### Crystals with the cubic Laves structure that contain cobalt, with net spin moment per atom, maximum zone-centre phonon frequency without LO shift and mean nearest-neighbour distance

Given below are net spin moment per atom, maximum zone-centre phonon frequency without LO shift and mean nearest-neighbour distance of 6 crystals with the cubic Laves structure that contain cobalt, as calculated with PBEsol using VASP. No calculation was needed for the mean atomic mass, which follows directly from the formula.

\begin{tabular}{lrrrr}
\hline
crystal & mean atomic mass (u) & net moment per atom (μB) & max. phonon at Γ, no LO shift (cm⁻¹) & mean nearest-neighbour distance (Å) \\
\hline
SrCo2 & 68 & 0.813 & 181.5 & 2.738 \\
LuCo2 & 98 & 0.586 & 278.7 & 2.598 \\
YCo2 & 69 & 0.557 & 249.7 & 2.633 \\
TaCo2 & 100 & 0.178 & 373.8 & 2.482 \\
NbCo2 & 70 & 0.000 & 367.4 & 2.481 \\
TiCo2 & 55 & 0.000 & 393.0 & 2.447 \\
\hline
\end{tabular}

At 2.738 Å, the mean nearest-neighbour distance of SrCo2 is the largest in the table. The smallest is that of TiCo2, at 2.447 Å. A tendency is seen: as the maximum zone-centre phonon frequency without LO shift rises, the mean nearest-neighbour distance mostly falls. Compare TaCo2 (maximum zone-centre phonon frequency without LO shift 373.8 cm⁻¹, mean nearest-neighbour distance 2.482 Å) with NbCo2 (maximum zone-centre phonon frequency without LO shift 367.4 cm⁻¹, mean nearest-neighbour distance 2.481 Å). TaCo2 has the higher maximum zone-centre phonon frequency without LO shift, yet the larger mean nearest-neighbour distance.